The table contains 11 crystals of space group I-42d that contain antimony together with their lattice parameter c, volume per atom and longitudinal speed of sound, which were calculated with PET-OMAD-S in UPET 0.3.1.

| crystal | c (Å) | volume per atom (Å³) | longitudinal speed of sound (km/s) |
|---|---|---|---|
| BeSnSb2 | 12.10 | 27.5 | 3.9 |
| ZnGeSb2 | 12.13 | 28.1 | 3.8 |
| Ga2SbP | 11.41 | 23.8 | 4.7 |
| ZnSiSb2 | 11.91 | 27.1 | 4.2 |
| ZnSnSb2 | 12.61 | 30.9 | 3.5 |
| CuSbN2 | 9.45 | 13.1 | 5.2 |
| BSi2Sb | 10.25 | 18.2 | 6.3 |
| GaAlSb2 | 12.26 | 28.8 | 4.2 |
| GaInSb2 | 12.56 | 31.4 | 3.6 |
| InAlSb2 | 12.63 | 31.7 | 3.9 |
| CdSnSb2 | 12.92 | 34.2 | 3.6 |

When the crystals were compared, those with a larger volume per atom mostly also had a larger lattice parameter c. The trend was broken by GaInSb2 and ZnSnSb2: although the volume per atom of GaInSb2 (31.4 Å³) was larger than that of ZnSnSb2 (30.9 Å³), its lattice parameter c (12.56 Å) was smaller than that of ZnSnSb2 (12.61 Å). The largest lattice parameter c in the table was found for CdSnSb2, at 12.92 Å, while the smallest lattice parameter c was that of CuSbN2, at 9.45 Å.